## Crystals that contain gold: minimum direct gaps

Listed below are 6 crystals that contain gold with their minimum direct gaps, as obtained from G0W0@PBE calculations in VASP 6.6.1. These calculations were performed on structures that had already been relaxed at the r2SCAN level. The mean atomic mass listed in the table follows from the formula of each crystal rather than from the computed results.

<table>
<tr><th>crystal</th><th>structure</th><th>minimum direct gap (eV)</th><th>mean atomic mass (u)</th></tr>
<tr><td>Ca2AuN</td><td>Heusler</td><td>0.5</td><td>72.78</td></tr>
<tr><td>CsAuSe</td><td>Cmcm</td><td>3.1</td><td>136.28</td></tr>
<tr><td>NaAuBr2</td><td>R-3m</td><td>2.2</td><td>94.94</td></tr>
<tr><td>RbAuSe</td><td>Cmcm</td><td>3.2</td><td>120.47</td></tr>
<tr><td>GaAu2BiO4</td><td>P-3m1</td><td>1.8</td><td>92.08</td></tr>
<tr><td>KAuSe</td><td>Cmcm</td><td>3.2</td><td>105.01</td></tr>
</table>

Averaged over the 3 crystals that contain selenium, the minimum direct gap is 3.2 eV. For the other crystals the average is 1.5 eV. Crystals with a higher mean atomic mass tend to have a larger minimum direct gap as well. One deviation is found for CsAuSe and KAuSe. The mean atomic mass is 136.28 u for CsAuSe and 105.01 u for KAuSe, while the minimum direct gap is 3.1 eV and 3.2 eV, so the minimum direct gap of CsAuSe is smaller despite its higher mean atomic mass.